### Volume per atom, density and formation energy computed for a set of crystals that contain gallium

For this entry we calculated the volume per atom, density and formation energy of 17 crystals that contain gallium, using PBEsol as implemented in ABINIT. The mean atomic mass column is taken from the formula, not from any of the runs.

\begin{tabular}{lrrrr}
\hline
crystal & volume per atom (Å³) & density (g/cm³) & mean atomic mass (u) & formation energy (eV/atom) \\
\hline
GaAlSb2 (R3m) & 28.888 & 4.89 & 85.06 & -0.1202 \\
AlGa2Sb2P (P3m1) & 25.673 & 4.75 & 73.49 & -0.1936 \\
AlGa2InSbP3 (Pm) & 23.455 & 4.39 & 61.99 & -0.2520 \\
Ga2SbP (P4/mmm) & 20.072 & 6.04 & 73.05 & 0.0957 \\
Ga2Au (antifluorite) & 18.799 & 9.91 & 112.14 & -0.2496 \\
AlGa (Cmmm) & 17.143 & 4.68 & 48.35 & 0.0516 \\
GaH3 (Fd-3m) & 12.250 & 2.47 & 18.19 & 0.2048 \\
Sc2GaInO6 (P-6m2) & 11.918 & 5.16 & 37.04 & -2.6048 \\
ScGaO3 (P6\_3/mmc) & 11.492 & 4.70 & 32.54 & -2.5323 \\
Ga3AlN4 (P3m1) & 11.197 & 5.42 & 36.52 & -0.8438 \\
LiGaO2 (P4\_12\_12) & 11.184 & 4.03 & 27.17 & -2.0559 \\
LuGaO3 (R3c) & 11.151 & 8.72 & 58.54 & -2.7257 \\
GaAlN2 (I-42d) & 10.923 & 4.74 & 31.18 & -1.0580 \\
ScGa2InO6 (R3) & 10.881 & 6.03 & 39.52 & -2.2423 \\
LuAl2GaO6 (R3) & 9.908 & 6.61 & 39.47 & -2.8835 \\
LiGaO2 (Fd-3m) & 8.785 & 5.13 & 27.17 & -2.0480 \\
LiGaO2 (Imma) & 8.530 & 5.29 & 27.17 & -1.9533 \\
\hline
\end{tabular}

- No crystal in the table has a formation energy above that of GaH3 (0.2048 eV/atom) or below that of LuAl2GaO6 (−2.8835 eV/atom).
- If you sort by formation energy, you will see the volume per atom climb along with it for most of the crystals, though not for every one.
- An exception to watch for is GaAlN2. Its formation energy of −1.0580 eV/atom is above the −2.6048 eV/atom of Sc2GaInO6, and still its volume per atom (10.923 Å³) is smaller than that of Sc2GaInO6 (11.918 Å³).
- For the 8 entries that contain oxygen, the mean formation energy comes to −2.3807 eV/atom. For all other entries it is −0.2628 eV/atom.